Table of reflectance at 589 nm, extinction coefficient at 193 nm, refractive index at 193 nm and minimum direct gap for crystals that contain oxygen

The table lists the reflectance at 589 nm, extinction coefficient at 193 nm, refractive index at 193 nm and minimum direct gap of 6 crystals that contain oxygen, calculated with r2SCAN+rVV10 in VASP. These calculations start from structures that had already been relaxed with r2SCAN.

```
crystal                    reflectance at 589 nm (%)  extinction coefficient at 193 nm  refractive index at 193 nm  minimum direct gap (eV)
PbZrO3 (cubic perovskite)                       20.0                               2.0                       2.513                     2.82
HfSnPb2O6 (P4/mmm)                              18.5                               1.6                       2.317                     2.96
LaSO (Cmce)                                     18.2                               1.2                       2.285                     2.38
Bi2TeO6 (Cmce)                                  17.5                               1.4                       2.383                     2.01
SnPbO3 (cubic perovskite)                       17.4                               1.9                       2.127                     3.22
CaNbVO6 (Cm)                                    17.1                               1.3                       2.031                     2.89
```

Where the reflectance at 589 nm is higher, the refractive index at 193 nm is usually higher too, although the relation is not strict. HfSnPb2O6 does not follow this pattern: its reflectance at 589 nm is higher than that of Bi2TeO6 (18.5 % against 17.5 %), yet its refractive index at 193 nm is lower (2.317 against 2.383).